This table holds calculated density and volume per atom for 15 crystals of two elements. The method is PBE+D3(BJ), and the program is the unnamed code. The mean atomic mass is not a calculated result. It follows from the formula.

| crystal | structure | density (g/cm³) | mean atomic mass (u) | volume per atom (Å³) |
|---|---|---|---|---|
| NbH5 | I4/m | 4.7 | 16.3 | 5.7 |
| MoN | P6_3mc | 9.2 | 55.0 | 9.9 |
| BAs | zinc blende | 5.3 | 42.9 | 13.5 |
| SnF4 | I4/mmm | 4.6 | 38.9 | 14.0 |
| SnO | Cmce | 6.3 | 67.4 | 17.6 |
| TaS2 | R3m | 7.3 | 81.7 | 18.5 |
| PtSe2 | P6_3/mmc | 9.7 | 117.7 | 20.2 |
| TaSe2 | R3m | 9.0 | 113.0 | 20.9 |
| SbAs7 | Pm | 6.1 | 80.8 | 22.0 |
| CdSe | NiAs type | 6.9 | 95.7 | 22.9 |
| ZrTe2 | Cmc2_1 | 6.6 | 115.5 | 29.1 |
| In2Te3 | I4_1/amd | 6.9 | 122.5 | 29.4 |
| SnTe5 | Cmcm | 6.6 | 126.1 | 31.9 |
| WSe3 | P6/mmm | 5.5 | 105.2 | 32.0 |
| BeI2 | Ibam | 4.4 | 87.6 | 33.2 |

Crystals with a higher mean atomic mass mostly have a larger volume per atom too. BeI2 and PtSe2 are one counterexample. The mean atomic mass of PtSe2 (117.7 u) is higher than that of BeI2 (87.6 u), but the volume per atom of PtSe2 (20.2 Å³) is smaller than that of BeI2 (33.2 Å³). The volume per atom ranges from 5.7 Å³ for NbH5 up to 33.2 Å³ for BeI2. If we group by whether the crystals contain tellurium, the 3 that do average 30.1 Å³ in volume per atom, and the others 19.2 Å³.